### Crystals of space group P3m1 and their band gaps

The calculations cover 9 crystals of space group P3m1. They were run with PW91 in ABINIT. The table collects the resulting band gaps. The geometries come from an earlier relaxation with PBEsol. Mean atomic mass needs no calculation of the crystal. The formula fixes it. Keep in mind that PW91 usually underestimates band gaps relative to measurement.

| crystal | mean atomic mass (u) | band gap (eV) |
|---|---|---|
| SiC | 20.0 | 1.78 |
| GaAl3N4 | 25.8 | 3.35 |
| ScAlGaN3 | 30.6 | 1.39 |
| InBN2 | 38.4 | 0.88 |
| ScIn2N3 | 52.8 | 0.77 |
| ZrHfTiN3 | 59.9 | 0.00 |
| Si2Ge2PbC | 70.1 | 0.00 |
| GaAlSb2 | 85.1 | 0.17 |
| Ge2Sn | 88.0 | 0.00 |

- Crystals with a higher mean atomic mass mostly have a smaller band gap. This is a tendency, not a strict rule.
- Compare GaAlSb2 with ZrHfTiN3. The mean atomic mass of GaAlSb2 is higher, 85.1 u against 59.9 u. But the band gap of GaAlSb2 is larger, 0.17 eV against 0.00 eV.
- Split the table into two groups. The 3 crystals that contain gallium average 1.64 eV in band gap. The rest average 0.57 eV.